Below are 9 crystals of two elements with their minimum direct gaps. The values come from calculations with PBEsol, run in GPAW 26.7.0. All calculations start from structures relaxed with rev-vdW-DF2. Unlike the other values, the mean atomic mass follows directly from the formula.

| crystal | minimum direct gap (eV) | mean atomic mass (u) |
|---|---|---|
| WTe2 (P6_3/mmc) | 0.97 | 146 |
| PbSe (rock salt) | 0.32 | 143 |
| InI (Cmcm) | 1.12 | 121 |
| GeTe (rock salt) | 0.33 | 100 |
| GeTe (Pnma) | 0.40 | 100 |
| MoSe2 (P6_3/mmc) | 1.40 | 85 |
| WS2 (R3m) | 1.87 | 83 |
| MoS2 (P6_3/mmc) | 1.65 | 53 |
| MoO3 (Pnma) | 2.57 | 36 |

A larger minimum direct gap goes with a lower mean atomic mass in most cases here. Not every pair fits. For WTe2 the minimum direct gap is 0.97 eV, for GeTe (rock salt) it is 0.33 eV, so WTe2 has the larger minimum direct gap. Its mean atomic mass, 146 u, is still higher than that of GeTe (rock salt), 100 u. The minimum direct gap ranges from 0.32 eV for PbSe to 2.57 eV for MoO3.